Calculation results for crystals that contain hydrogen, density, volume per atom and effective hole mass

This table holds calculated density, volume per atom and effective hole mass for 10 crystals that contain hydrogen. The method was PBEsol, run in GPAW. The column of mean atomic mass is not output of the calculations. It is taken from the formula.

```
crystal	mean atomic mass (u)	density (g/cm³)	volume per atom (Å³)	hole mass (mₑ)
NaH (rock salt)	12.00	1.461	13.63	1.403
Li6HS2Br (C2)	18.67	1.782	17.39	1.330
SrReH9 (P6_3/mmc)	25.72	4.882	8.75	0.577
K2Na2H3Cl (I4/mmm)	20.33	1.564	21.59	1.111
BaLaBiH8 (C2)	44.84	5.452	13.66	0.379
Rb2K2Al3GaH16 (C2/m)	17.33	2.430	11.84	0.644
KNaHCl (I-4m2)	24.64	1.772	23.08	4.570
K9Te3H2F (P-3m1)	50.38	2.874	29.10	0.895
LaH2F (P4/mmm)	39.98	2.719	24.42	0.645
ScH2F (P4/mmm)	16.49	1.828	14.98	0.635
```

In most pairs of crystals, the one with the larger effective hole mass has the lower density. Check K9Te3H2F and ScH2F for yourself. K9Te3H2F has the larger effective hole mass (0.895 mₑ, against 0.635 mₑ for ScH2F), yet its density (2.874 g/cm³) is higher than that of ScH2F (1.828 g/cm³). Split the table in two. The 3 crystals that contain sodium average 2.361 mₑ in effective hole mass. The others average 0.729 mₑ. For KNaHCl, the effective hole mass is 4.570 mₑ. No other crystal here reaches that. At the other end stands BaLaBiH8, with 0.379 mₑ.